The following table reports calculated elastic constant C13, shear modulus, volume per atom and formation energy for 11 crystals that contain zinc. The calculations were made with MACE-MPA-0, and MACE was used throughout.

```
crystal     structure  C13 (GPa)  shear modulus (GPa)  volume per atom (Å³)  formation energy (eV/atom)
ZnSn4Te5       I4/mmm      15.90                   19                31.150                      -0.266
Ca2MgZn2O5        R3m      57.69                   20                14.681                      -2.262
MgZnCd2S4        P3m1      36.71                   18                23.936                      -0.862
Zn5TeSe2S2        R3m      31.98                   24                23.445                      -0.674
Zn2CuO3         I-4m2     112.54                   26                12.284                      -1.193
Zn3CdSe2S2        R3m      33.24                   24                23.433                      -0.716
ZnPtO2           R-3m      71.34                   51                11.884                      -0.943
Zn4CdO5           R3m      80.58                   34                13.246                      -1.456
Li2ZnSnS4         I-4      32.29                   20                21.826                      -0.909
CaZnCdS3         P3m1      31.40                    7                25.933                      -1.053
ZnBeCdSe3        P3m1      32.98                   22                23.538                      -0.634
```

A tendency is apparent: the elastic constant C13 is mostly lower in those crystals where the volume per atom is larger. The tendency does not hold for MgZnCd2S4 and Li2ZnSnS4. With a volume per atom of 23.936 Å³, MgZnCd2S4 lies above Li2ZnSnS4 at 21.826 Å³, yet the elastic constant C13 of MgZnCd2S4 is higher, with 36.71 GPa against 32.29 GPa.

Of the crystals in the table, Zn2CuO3 has the highest elastic constant C13, at 112.54 GPa, and ZnSn4Te5 the lowest, at 15.90 GPa. Of the crystals listed, 4 contain oxygen. Their mean elastic constant C13 is 80.54 GPa, compared with 30.64 GPa for the others.